Band gap and formation energy of crystals that contain fluorine

The table below lists the band gap and formation energy of 10 crystals that contain fluorine, calculated with PBEsol in VASP 6.6.1.

```
crystal             band gap (eV)  formation energy (eV/atom)
BaCuCl2F2 (R-3m)            0.000                      -1.699
Li2CuAgF4 (P-3m1)           0.000                      -1.896
KVTl2F6 (Fm-3m)             0.000                      -2.407
ZnCu3F8 (Cmmm)              0.000                      -1.682
LiAu2F4 (spinel)            0.000                      -1.043
BaZnSbF (P4/nmm)            0.000                      -1.819
Cs3KAg4F12 (P422)           0.000                      -1.883
CsRbInAgF6 (F-43m)          1.695                      -2.360
Ca4ClF7 (P-43m)             5.651                      -3.675
Cs2LiGaF6 (P-3m1)           6.401                      -2.857
```

Of all crystals listed, LiAu2F4 shows the highest formation energy (-1.043 eV/atom). At the other end of the range stands Ca4ClF7, with -3.675 eV/atom. As a rule, though not without exceptions, a higher formation energy is accompanied by a smaller band gap. Against this tendency, CsRbInAgF6 has a higher formation energy than KVTl2F6 (-2.360 eV/atom and -2.407 eV/atom) but a larger band gap (1.695 eV and 0.000 eV).